**Formation energy and Drude plasma energy of crystals of space group P3m1**

The table below lists the formation energy and Drude plasma energy of 8 crystals of space group P3m1, all calculated with PBEsol in Quantum ESPRESSO 7.5.

| crystal | formation energy (eV/atom) | Drude plasma energy (eV) |
|---|---|---|
| NiCuSn | 0.2466 | 6.321 |
| WMoGeC | −0.0021 | 4.098 |
| Hf2VCN2 | −1.4195 | 4.534 |
| TaNb2CN2 | −1.0244 | 3.861 |
| CuAgIrRu | 0.1821 | 6.194 |
| AlWAsC | 0.3593 | 6.601 |
| Al3CuPt | −0.6021 | 5.401 |
| HfNbCN | −1.1981 | 3.397 |

Formation energy and Drude plasma energy tend to move together here. The crystals with a higher formation energy mostly show a higher Drude plasma energy. TaNb2CN2 and Hf2VCN2 go against this. TaNb2CN2 has the higher formation energy of the two (−1.0244 eV/atom against −1.4195 eV/atom), yet its Drude plasma energy is lower: 3.861 eV against 4.534 eV.